### Crystals that contain silicon compared by bulk modulus and estimated Vickers hardness

These 8 crystals that contain silicon are listed with their bulk modulus and estimated Vickers hardness, which we calculated with r2SCAN in the unnamed plane-wave code.

```
crystal   structure  bulk modulus (GPa)  estimated Vickers hardness (GPa)
Si13Ge           R3                  95                                10
Si7Sn         P-43m                  87                                 9
SiGe7         P-43m                  75                                 9
SiGe2Sn          Cm                  68                                 7
SiGe4Sn3      P-43m                  60                                 6
SiSn           C2/m                  64                                 6
Si9Ge2Sn       P31m                  86                                 9
Si3Sn5        P-43m                  57                                 5
```

On the whole, the crystals with a higher bulk modulus are also the ones with a higher estimated Vickers hardness.